## Maximum zone-centre phonon frequency without LO shift, minimum optical phonon frequency and mean nearest-neighbour distance across crystals that contain thorium

The rows hold 7 crystals that contain thorium. Their maximum zone-centre phonon frequency without LO shift, minimum optical phonon frequency and mean nearest-neighbour distance are calculated values, obtained with LDA in the unnamed plane-wave code.

| crystal | structure | max. phonon at Γ, no LO shift (cm⁻¹) | min. optical phonon at Γ (cm⁻¹) | mean nearest-neighbour distance (Å) |
|---|---|---|---|---|
| ThNi2 | P6/mmm | 250 | 92 | 2.53 |
| ThCu2 | P6/mmm | 203 | 130 | 2.65 |
| ThRh3 | Cu3Au type | 184 | 115 | 2.86 |
| ThAu2 | P6/mmm | 150 | 68 | 2.88 |
| ThPdSn | half-Heusler | 143 | 135 | 2.89 |
| ThPt3 | Cu3Au type | 151 | 98 | 2.94 |
| ThCd2 | P6/mmm | 153 | 70 | 3.01 |

At the top for mean nearest-neighbour distance stands ThCd2, with 3.01 Å. At the bottom stands ThNi2, with 2.53 Å. Sort the rows by maximum zone-centre phonon frequency without LO shift, and the mean nearest-neighbour distance mostly falls. ThCd2 and ThAu2 go against this. ThCd2 has the higher maximum zone-centre phonon frequency without LO shift (153 cm⁻¹ against 150 cm⁻¹) but the larger mean nearest-neighbour distance (3.01 Å against 2.88 Å).